**A table of iron-doped crystals that contain ruthenium with their change in volume per atom, density of states near the Fermi level, maximum atomic spin moment and distance to the site's neighbours**

Here we collect 8 iron-doped crystals that contain ruthenium together with their change in volume per atom, density of states near the Fermi level, maximum atomic spin moment and distance to the site's neighbours. Every value was calculated with PBEsol, using VASP.

```
crystal     crystal structure                      defect  change in volume (%)  DOS within 0.4 eV of the Fermi level (states/eV per atom)  max. spin moment of an atom (μB)  mean distance to neighbours (Å)
Al4CoPtRu2             P4/mmm  Fe-doped, cell of 32 atoms                  -0.8                                                       0.49                             0.136                            2.504
Ru3PbO8                  C2/m  Fe-doped, cell of 24 atoms                  -1.9                                                       0.59                             1.487                            1.903
Al2CoRu                  R-3m  Fe-doped, cell of 32 atoms                   0.3                                                       0.62                             1.645                            2.684
Ru                        fcc  Fe-doped, cell of 27 atoms                  -0.6                                                       1.03                             1.833                            2.649
IrRu                     R-3m  Fe-doped, cell of 32 atoms                  -0.4                                                       0.95                             2.093                            2.672
AlRu                CsCl type  Fe-doped, cell of 32 atoms                  -0.3                                                       0.72                             2.136                            2.606
Ru2P             antifluorite  Fe-doped, cell of 24 atoms                  -0.6                                                       1.06                             2.233                            2.422
Co3Ru                P6_3/mmc  Fe-doped, cell of 24 atoms                  -0.8                                                       1.40                             2.522                            2.476
```

The maximum atomic spin moment is largest for Fe-doped Co3Ru, at 2.522 μB, and smallest for Fe-doped Al4CoPtRu2, at 0.136 μB. As a rule of thumb, a higher density of states near the Fermi level goes with a larger maximum atomic spin moment in this table, with some exceptions. One exception: Fe-doped Ru has a higher density of states near the Fermi level than Fe-doped AlRu (1.03 states/eV per atom against 0.72 states/eV per atom), while its maximum atomic spin moment is smaller (1.833 μB against 2.136 μB).